Calculated values of band gap and ionisation energy across films with (11-20) faces

The table below lists the calculated band gap and ionisation energy of 8 films with (11-20) faces. All values were obtained with LDA in VASP 6.6.1.

| crystal | crystal structure | film | band gap (eV) | ionisation energy (eV) |
|---|---|---|---|---|
| ZnCdSe2(11-20) | P3m1 | 6.1 Å | 1.90 | 6.03 |
| ScAlO3(11-20) | R-3 | 5.0 Å | 3.58 | 6.50 |
| Si2Ge3Sn(11-20) | P3m1 | 6.0 Å, H-capped | 1.39 | 4.80 |
| Li3Sb(11-20) | P6_3/mmc | 11.4 Å | 0.64 | 4.40 |
| SiGe2Sn(11-20) | P3m1 | 4.1 Å, H-capped | 2.48 | 5.58 |
| SiGeSn2(11-20) | R3m | 4.2 Å, H-capped | 1.64 | 5.11 |
| GaInN2(11-20) | – | 8 Å, In at the surface | 0.78 | 5.67 |
| SrHfN2(11-20) | R-3m | 9.9 Å | 0.68 | 2.89 |

The band gap and the ionisation energy largely move together, so a larger band gap mostly comes with a higher ionisation energy. An exception is SiGeSn2(11-20): its band gap is larger than that of GaInN2(11-20) (1.64 eV against 0.78 eV), yet its ionisation energy is lower (5.11 eV against 5.67 eV). Of all the entries, ScAlO3(11-20) reaches the highest ionisation energy, 6.50 eV, whereas SrHfN2(11-20) shows the lowest, 2.89 eV.